Distance to the site's neighbours and change in volume per atom of tin-doped crystals

For each of 10 tin-doped crystals, we calculated the distance to the site's neighbours and change in volume per atom with r2SCAN, using the unnamed plane-wave code.

| crystal | crystal structure | defect | mean distance to neighbours (Å) | change in volume (%) |
|---|---|---|---|---|
| InPd3 | I4/mmm | Sn-doped, cell of 32 atoms | 2.8286 | 0.011 |
| Ti2AlN | P6_3/mmc | Sn-doped, cell of 32 atoms | 2.5749 | 2.041 |
| Al4Ga4As5P3 | Pm | Sn-doped, cell of 32 atoms | 2.5967 | 1.954 |
| TlS | I4/mcm | Sn-doped, cell of 32 atoms | 3.2670 | −2.642 |
| BaSi2 | P4_332 | Sn-doped, cell of 48 atoms | 2.6559 | 1.302 |
| TiAlCu2 | Heusler | Sn-doped, cell of 32 atoms | 2.6936 | 1.551 |
| GeSe2 | I-42d | Sn-doped, cell of 48 atoms | 2.8208 | 0.033 |
| ZrAl2Ga | I4/mmm | Sn-doped, cell of 36 atoms | 2.9768 | 1.096 |
| AlCuSe2 | I-42d | Sn-doped, cell of 32 atoms | 2.5901 | 1.680 |
| GaMo2C | P6_3/mmc | Sn-doped, cell of 32 atoms | 2.9539 | 1.539 |

Sn-doped Ti2AlN has the largest change in volume per atom in the set, at 2.041 %, while the smallest change in volume per atom belongs to Sn-doped TlS, at −2.642 %. Crystals with a larger distance to the site's neighbours tend to have a smaller change in volume per atom, though not without exceptions. The rule does not hold for every pair. Although Sn-doped ZrAl2Ga has the larger distance to the site's neighbours (2.9768 Å, compared with 2.8286 Å for Sn-doped InPd3), its change in volume per atom of 1.096 % is larger than the 0.011 % of Sn-doped InPd3. The 5 crystals that contain aluminium have a mean change in volume per atom of 1.664 %, compared with 0.049 % for the rest.